### Table of effective electron mass and minimum direct gap for crystals of space group Cm

This table gives calculated effective electron mass and minimum direct gap for 9 crystals of space group Cm. The calculations used PBE+D3(BJ) and were run in SIESTA. The chemical formula fixes the mean atomic mass, so this quantity requires no calculation.

| crystal | mean atomic mass (u) | electron mass (mₑ) | minimum direct gap (eV) |
|---|---|---|---|
| GaInN2 | 53 | 0.06 | 0.430 |
| GaIn2Se3 | 89 | 0.08 | 0.447 |
| Ga2In4Se5S | 85 | 0.09 | 0.541 |
| Zn3CdO4 | 47 | 0.10 | 0.468 |
| Zn10TeSe8S | 72 | 0.11 | 1.106 |
| MgZn7O8 | 38 | 0.19 | 1.213 |
| Sn5Se7S3 | 83 | 0.31 | 0.829 |
| SnSeS | 77 | 0.31 | 0.686 |
| AsPN2Cl4 | 34 | 2.73 | 2.858 |

At 2.73 mₑ, AsPN2Cl4 has the largest effective electron mass in the table, and GaInN2, at 0.06 mₑ, has the smallest. A larger minimum direct gap tends to go with a larger effective electron mass, although the relation is not strict. Compared with SnSeS, Zn10TeSe8S has a larger minimum direct gap (1.106 eV versus 0.686 eV) but a smaller effective electron mass (0.11 mₑ versus 0.31 mₑ), contrary to the general pattern.